**Calculated density of states near the Fermi level and work function of films that contain tellurium**

The table lists the density of states near the Fermi level and work function of 6 films that contain tellurium, calculated with r2SCAN+rVV10 in VASP 6.6.1. The crystal structures were relaxed beforehand with r2SCAN.

```
crystal,crystal structure,film,DOS within 0.2 eV of the Fermi level (states/eV per atom),work function (eV)
ZnCuTe2(11-20),P3m1,6.2 Å,0.7,5.5
FePdTe2(10-10),P-3m1,10.3 Å,0.6,5.0
PdTe(11-20),NiAs type,8.3 Å,0.5,4.9
PdTeSe(11-20),P3m1,7.9 Å,0.5,4.8
GeSb2Te2Se2(10-11),R-3m,7.1 Å,0.4,4.6
GaInTe2(11-20),R-3m,8.5 Å,0.4,4.8
```

In most cases, the crystal with the larger work function also has the higher density of states near the Fermi level.